A table of formation energy and minimum optical phonon frequency for crystals of space group F-43m

For 9 crystals of space group F-43m, the following table gives the formation energy and minimum optical phonon frequency as calculated with PBEsol in VASP.

| crystal | formation energy (eV/atom) | min. optical phonon at Γ (cm⁻¹) |
|---|---|---|
| HfInFeCo | −0.240 | 171 |
| BaSrFeH6 | −0.533 | 117 |
| RbNaPtI6 | −0.871 | −69 |
| BaCaFeH6 | −0.515 | 135 |
| RbTlPtI6 | −0.767 | −36 |
| SrZrTiPbO6 | −2.896 | −140 |
| LiGaCdPt | −0.501 | 123 |
| BaMgFeH6 | −0.319 | 52 |
| Mg2AlPd | −0.398 | 118 |

The formation energy and the minimum optical phonon frequency mostly go up together in this table: a higher formation energy usually comes with a higher minimum optical phonon frequency. Not every crystal fits, though. BaMgFeH6 has a higher formation energy than BaCaFeH6 (−0.319 eV/atom against −0.515 eV/atom), yet a lower minimum optical phonon frequency (52 cm⁻¹ against 135 cm⁻¹). Taking the 4 crystals that contain iron on their own, their minimum optical phonon frequency averages 119 cm⁻¹. For the remaining crystals the mean is −1 cm⁻¹. A quick reminder about the phonon frequencies listed here: a negative entry marks an imaginary frequency, and that tells us the structure is not stable in this form.